Calculations with MACE-MPA-0 in MACE 0.3.16 gave the volume per atom and density shown here for 19 crystals of space group P6_3/mmc. The mean atomic mass follows directly from the formula of each crystal and is not a result of the calculations.

\begin{tabular}{lrrr}
\hline
crystal & volume per atom (Å³) & density (g/cm³) & mean atomic mass (u) \\
\hline
CrB2 & 7.8 & 5.199 & 24.54 \\
MoB2 & 9.3 & 7.019 & 39.19 \\
WB2 & 9.3 & 12.215 & 68.49 \\
MgO & 11.2 & 2.978 & 20.15 \\
AlC & 11.3 & 2.873 & 19.50 \\
LuTaN2 & 11.5 & 13.870 & 95.98 \\
Cr2AlB & 11.5 & 5.110 & 35.45 \\
Mn3Ir & 11.8 & 12.568 & 89.26 \\
Fe3Ge & 12.1 & 8.250 & 60.04 \\
AlW2C & 13.2 & 12.755 & 101.67 \\
AgSi3 & 16.3 & 4.885 & 48.03 \\
Zr2TiN & 17.0 & 5.961 & 61.08 \\
Ti2Sn & 18.2 & 6.522 & 71.48 \\
ScAu3 & 18.4 & 14.332 & 158.97 \\
Ta2Sb & 19.0 & 14.103 & 161.22 \\
SrO & 21.1 & 4.085 & 51.81 \\
LiCdSn & 22.8 & 5.790 & 79.35 \\
EuPdSb & 25.5 & 8.267 & 126.71 \\
CsMnI3 & 42.8 & 4.409 & 113.71 \\
\hline
\end{tabular}

The table shows a tendency for the density to be higher in crystals whose mean atomic mass is higher. The tendency does not hold in every case. Compare CsMnI3 and Fe3Ge: the former has the higher mean atomic mass (113.71 u against 60.04 u), but its density is lower (4.409 g/cm³ against 8.250 g/cm³). Although the atoms of CsMnI3 are heavier than those of Fe3Ge, CsMnI3 has the lower density, because its volume per atom of 42.8 Å³ exceeds the 12.1 Å³ of Fe3Ge. Mean atomic mass: 51.81 u (SrO) against 24.54 u (CrB2). Density: 4.085 g/cm³ (SrO) against 5.199 g/cm³ (CrB2). Here too the mean atomic mass of SrO is higher and its density is lower, contrary to the tendency. Density is mean atomic mass over volume per atom. SrO has the heavier atoms, but they take up more room (21.1 Å³ against 7.8 Å³ for CrB2), so SrO is less dense.